For 10 films with (100) faces, the ionisation energy and minimum direct gap were calculated with PBEsol in SIESTA and are given in the table. The geometries used here come from an earlier relaxation with r2SCAN.

```
crystal,crystal structure,film,ionisation energy (eV),minimum direct gap (eV)
CaSO4(100),Cmcm,7.0 Å,7.317,6.02
CO2(100),P4_12_12,6.0 Å,8.273,4.80
HfO2(100),Pca2_1,5.2 Å,7.285,4.06
HfNbNO3(100),P2_1,9.9 Å,6.837,2.52
Lu4S5O(100),C2,19.6 Å,5.369,2.36
Li2GePbS4(100),I-42m,9.7 Å,6.022,1.97
Si2Ge3Sn(100),Pmn2_1,"6.1 Å, H-capped",4.615,1.50
AlGa2N3(100),Cmc2_1,4.7 Å,5.444,1.49
Sc3Al2N5(100),C2/m,13.2 Å,3.820,0.91
LaBC(100),I4mm,9.9 Å,2.111,0.80
```

As a tendency, the ionisation energy increases with the minimum direct gap. An exception appears when CaSO4(100) is compared with CO2(100). With a minimum direct gap of 6.02 eV against 4.80 eV, CaSO4(100) has the larger minimum direct gap, while its ionisation energy (7.317 eV) is lower than that of CO2(100) (8.273 eV).